# Results: net spin moments per atom for crystals of space group P-6m2

I ran HSEsol calculations in the unnamed code for 9 crystals of space group P-6m2 and collected their net spin moments per atom in the table below. The structures were relaxed beforehand with PBE, not with the method used here. The mean atomic mass in the table is not a calculated result. It follows from the formula.

```
crystal      mean atomic mass (u)  net moment per atom (μB)
Mn2BiBr                     99.69                     0.000
NiCu2Te3                    94.76                     0.223
NiCu2Se3                    70.45                     0.253
Sc2Ni2I3N3                  63.00                     0.155
Sc2CuPbO6                   45.67                     0.061
Sc2Co2N3Cl3                 35.61                     0.506
Sc2Ni2N3Cl3                 35.57                     0.354
Sc2Fe2N3Cl3                 35.00                     0.765
Sc2Mn2N3Cl3                 34.82                     0.723
```

The net spin moment per atom ranges from 0.000 μB for Mn2BiBr to 0.765 μB for Sc2Fe2N3Cl3. Sorting by mean atomic mass roughly reverses the order by net spin moment per atom, since higher mean atomic masses tend to come with smaller net spin moments per atom. NiCu2Te3 and Sc2CuPbO6 go against this. NiCu2Te3 has the higher mean atomic mass of the two, 94.76 u compared with 45.67 u, but its net spin moment per atom, 0.223 μB, is larger than the 0.061 μB of Sc2CuPbO6. Averaged over the 4 crystals that contain chlorine, the net spin moment per atom is 0.587 μB. For the rest it is 0.138 μB. For Sc2Ni2N3Cl3 I get a mean atomic mass of 35.57 u and for Sc2Fe2N3Cl3 one of 35.00 u, so nearly the same. Their net spin moments per atom, 0.354 μB and 0.765 μB, are clearly apart.